Crystals of space group P3m1: volume per atom, maximum zone-centre phonon frequency without LO shift, minimum optical phonon frequency and formation energy

The volume per atom, maximum zone-centre phonon frequency without LO shift, minimum optical phonon frequency and formation energy of 8 crystals of space group P3m1 are given in the table below. None of these values is measured: each was calculated with PBEsol in VASP.

```
crystal     volume per atom (Å³)  max. phonon at Γ, no LO shift (cm⁻¹)  min. optical phonon at Γ (cm⁻¹)  formation energy (eV/atom)
LaAgSO                      21.4                                 277.7                            33.42                     −1.7742
BaTiCO                      18.1                                 635.6                           107.97                     −1.1753
AlB5N6                       6.6                                1245.0                           154.20                     −1.1702
Al3Ga2InN6                  11.6                                 823.7                            69.87                     −0.9125
In3NiCu                     18.0                                 213.6                            92.72                     −0.1052
GaAuAsP                     21.5                                 334.5                            48.04                      0.0197
AlGaBi2                     31.8                                 282.7                            24.47                      0.0949
VGe2B                       14.7                                 483.1                           145.82                      0.3090
```

The data suggest that the volume per atom tends to decrease as the minimum optical phonon frequency increases, even if not every crystal follows this. BaTiCO and Al3Ga2InN6 are a case where the tendency fails, since BaTiCO has the higher minimum optical phonon frequency (107.97 cm⁻¹ compared with 69.87 cm⁻¹) but a volume per atom that is larger (18.1 Å³ compared with 11.6 Å³). AlGaBi2 comes out with the largest volume per atom in the table, 31.8 Å³, whilst AlB5N6 has the smallest volume per atom, 6.6 Å³.